**Mean nearest-neighbour distance and band gap of films that contain magnesium**

The table below lists the mean nearest-neighbour distance and band gap of 8 films that contain magnesium, calculated with PBE in VASP 6.6.1.

\begin{tabular}{lrrrr}
\hline
crystal & crystal structure & film & mean nearest-neighbour distance (Å) & band gap (eV) \\
\hline
Na2MgPb(10-10) & P6\_3/mmc & 17.8 Å & 3.1187 & 0.00 \\
MgSiO3(100) & C2/m & 18.8 Å & 1.7166 & 4.37 \\
MgPbTeSe(11-20) & R3m & 8.5 Å & 2.7096 & 1.59 \\
Mg5In2W7(100) & – & 12 Å, In at the surface & 2.7101 & 0.00 \\
MgTiO3(001) & C2/m & 17.8 Å & 1.9135 & 2.18 \\
Mg2Sb3(11-20) & P-3m1 & 9.6 Å & 2.8700 & 0.00 \\
MgF2(101) & rutile & 10.3 Å & 1.9723 & 5.95 \\
Mg5Ge(10-10) & R32 & 7.8 Å & 2.8328 & 0.00 \\
\hline
\end{tabular}

The mean nearest-neighbour distance is largest for Na2MgPb(10-10) and smallest for MgSiO3(100), at 3.1187 Å and 1.7166 Å respectively. As a rule, though not without exception, a crystal with a larger mean nearest-neighbour distance has a smaller band gap. The trend does not hold for every pair. MgF2(101) has the larger mean nearest-neighbour distance (1.9723 Å against 1.7166 Å), yet its band gap is larger than that of MgSiO3(100) (5.95 eV against 4.37 eV).